Calculated values of the density of states near the Fermi level and work function are presented for 14 films that contain titanium. The calculations were carried out with SIESTA at the LDA level. The calculations employ structures relaxed in advance with PBEsol.

```
crystal          crystal structure    film  DOS within 0.2 eV of the Fermi level (states/eV per atom)  work function (eV)
Ti2CrN3(10-10)               P-3m1   7.7 Å                                                      0.456                3.64
Ti2SiGe(11-20)               P-6m2   7.0 Å                                                      1.067                3.35
TiMoN2(10-10)                P-3m1   9.8 Å                                                      0.446                4.23
ZrTiSi4(010)                  Amm2   7.2 Å                                                      0.618                4.29
HfTiSi2Ge2(110)               F222   8.6 Å                                                      0.623                4.05
TiAg3(111)              Cu3Au type   7.1 Å                                                      1.324                4.34
TiAl3(100)                  I4/mmm   7.6 Å                                                      0.746                4.22
Ti2NbN3(10-10)               P-3m1   5.2 Å                                                      0.630                4.05
ZrHf2Ti2N5(010)               Imm2   8.8 Å                                                      0.447                2.53
TiAl2(010)                    Cmmm  18.1 Å                                                      0.460                4.16
TiNbO4(100)                   Cmmm  13.2 Å                                                      0.488                5.14
HfTiN(100)                  Pmn2_1   4.7 Å                                                      0.999                3.20
HfTiCrN3(110)                 I4mm   4.3 Å                                                      0.355                2.89
HfTiC2(10-10)                 R-3m   4.6 Å                                                      0.787                3.87
```

Within this set, the density of states near the Fermi level shows no evident dependence on the work function.